### Results: maximum atomic spin moment, mean nearest-neighbour distance and formation energy of crystals that contain titanium

This page collects the maximum atomic spin moment, mean nearest-neighbour distance and formation energy of 9 crystals that contain titanium, as calculated with PBE in the unnamed code. The column for mean atomic mass is derived from the formula alone and is not a calculated result.

```
crystal,structure,mean atomic mass (u),max. spin moment of an atom (μB),mean nearest-neighbour distance (Å),formation energy (eV/atom)
Ti4CrFe2Ir,R3m,68.4,0.37,2.55,-0.4702
TiNbCo4,F-43m,62.8,0.40,2.49,-0.2370
Ba2Ca2TiRuO8,Amm2,45.1,1.01,2.13,-2.5004
Ca2TiRuO6,I4/m,32.5,1.06,2.06,-2.4545
TiCo2Sn,Heusler,71.1,1.07,2.64,-0.3661
HfTi2VSe8,Pmmm,79.7,1.27,2.52,-0.8885
Ti2MnB6,R-3m,23.9,2.17,1.93,-0.7391
TiMnAsP,P3m1,52.2,2.61,2.45,-0.7052
TiMnSbAs,P3m1,74.9,3.04,2.60,-0.3885
```

There is a general tendency here: where the formation energy is higher, the mean nearest-neighbour distance is usually larger as well. One exception is TiNbCo4 against Ti4CrFe2Ir: TiNbCo4 has the higher formation energy (-0.2370 eV/atom against -0.4702 eV/atom), yet its mean nearest-neighbour distance is smaller, at 2.49 Å compared with 2.55 Å. The formation energy is highest for TiNbCo4 and lowest for Ba2Ca2TiRuO8, at -0.2370 eV/atom and -2.5004 eV/atom respectively.